Using SevenNet with SevenNet-0, I calculated the formation energy, volume per atom and density of 17 crystals of space group P-42m, as listed below.

\begin{tabular}{lrrr}
\hline
crystal & formation energy (eV/atom) & volume per atom (Å³) & density (g/cm³) \\
\hline
ZnCd2Sb2P4 & 0.163 & 25.8 & 4.706 \\
Zn2CdSb2P4 & 0.150 & 24.3 & 4.628 \\
Zn5CdSb4 & 0.073 & 26.9 & 5.729 \\
Zn2CdSb2 & 0.064 & 27.7 & 5.836 \\
Zn2CdP2 & 0.016 & 20.6 & 4.909 \\
MgCd2Cu3P4 & -0.057 & 18.6 & 5.034 \\
Al2InAsN4 & -0.439 & 12.9 & 4.823 \\
Al2InBN4 & -0.689 & 10.5 & 4.650 \\
CaZn6CdS8 & -0.889 & 22.2 & 3.746 \\
ZrHf3Se8 & -1.153 & 23.6 & 7.375 \\
Zr3HfSe8 & -1.177 & 23.8 & 6.299 \\
ZrHf3S8 & -1.391 & 20.5 & 5.964 \\
MgZn2GeO4 & -1.525 & 13.5 & 4.490 \\
HfSn3O8 & -2.037 & 11.8 & 7.756 \\
Zr2HfGeO8 & -2.993 & 11.1 & 6.994 \\
NaCa2LaTi4O12 & -3.116 & 11.7 & 4.455 \\
ZrHf3O8 & -3.485 & 11.4 & 9.172 \\
\hline
\end{tabular}

The volume per atom ranged from 10.5 Å³ for Al2InBN4 up to 27.7 Å³ for Zn2CdSb2. Crystals with a larger volume per atom mostly had a higher formation energy as well. This did not hold for Zr3HfSe8 compared with MgCd2Cu3P4. With a larger volume per atom of 23.8 Å³ against 18.6 Å³, Zr3HfSe8 still had a lower formation energy, −1.177 eV/atom against −0.057 eV/atom. The comparison of MgZn2GeO4 with Al2InBN4 was one more case that did not follow the trend. The volume per atom was larger for MgZn2GeO4, at 13.5 Å³ compared with 10.5 Å³ for Al2InBN4, yet the formation energy of MgZn2GeO4 was lower, at −1.525 eV/atom compared with −0.689 eV/atom. I split the table into the 4 crystals that contain antimony and the remainder. The mean volume per atom was 26.2 Å³ for the first group and 16.3 Å³ for the second.